For each of 13 crystals of four elements the table gives mean nearest-neighbour distance and net spin moment per atom from PBE calculations run in VASP.

| crystal | structure | mean nearest-neighbour distance (Å) | net moment per atom (μB) |
|---|---|---|---|
| CrInH2O4 | Pm | 1.41 | 0.375 |
| MnCoC2O6 | R-3 | 1.47 | 0.200 |
| CdCuW2O8 | P2 | 1.90 | 0.083 |
| Gd2MnAlO6 | R-3 | 2.00 | 1.800 |
| VCrCN | R3m | 2.03 | 0.414 |
| Mn2ZnCd3O6 | Cm | 2.07 | 0.808 |
| NiBiSO2 | P4mm | 2.10 | 0.090 |
| Sr2ZrRuO6 | C2/m | 2.12 | 0.200 |
| Ba2ZrRuO6 | Fm-3m | 2.21 | 0.200 |
| Cd3CoSeS3 | Amm2 | 2.47 | 0.375 |
| MnFeCo3Pt3 | P4mm | 2.55 | 1.512 |
| MnZnPI | P3m1 | 2.56 | 1.222 |
| Mn2In8NiCu | P422 | 2.78 | 0.011 |

No crystal in the table exceeds Gd2MnAlO6 in net spin moment per atom (1.800 μB), and none falls below Mn2In8NiCu (0.011 μB). The table shows no clear relation between mean nearest-neighbour distance and net spin moment per atom.